## Debye temperature and band gap of crystals that contain oxygen

Using VASP 6.6.1 with optB88-vdW, Debye temperature and band gap were calculated for 10 crystals that contain oxygen. The table gives the results.

| crystal | elastic Debye temperature (K) | band gap (eV) |
|---|---|---|
| Ba3PbO (Pm-3m) | 211.5 | 0.0 |
| Sr3PbO (Pm-3m) | 273.6 | 0.0 |
| Ca3PbO (Pm-3m) | 355.6 | 0.0 |
| GeCO4 (I-4) | 465.2 | 4.1 |
| SnO2 (rutile) | 511.9 | 0.7 |
| BaZrO3 (cubic perovskite) | 534.6 | 3.2 |
| SrTiO3 (cubic perovskite) | 686.4 | 1.8 |
| SrCaTi2O6 (Fm-3m) | 725.3 | 1.9 |
| CaTiO3 (cubic perovskite) | 772.4 | 1.9 |
| Li2O (antifluorite) | 963.0 | 5.2 |

A higher Debye temperature tends to come with a larger band gap in this set. Not every pair fits. SrTiO3 has 686.4 K for the Debye temperature and GeCO4 has 465.2 K, but the band gap of SrTiO3 (1.8 eV) is smaller than that of GeCO4 (4.1 eV). Of all entries, Li2O has the highest Debye temperature (963.0 K) and Ba3PbO the lowest (211.5 K). Mean Debye temperature: 280.2 K for the 3 crystals that contain lead, 665.5 K for all others.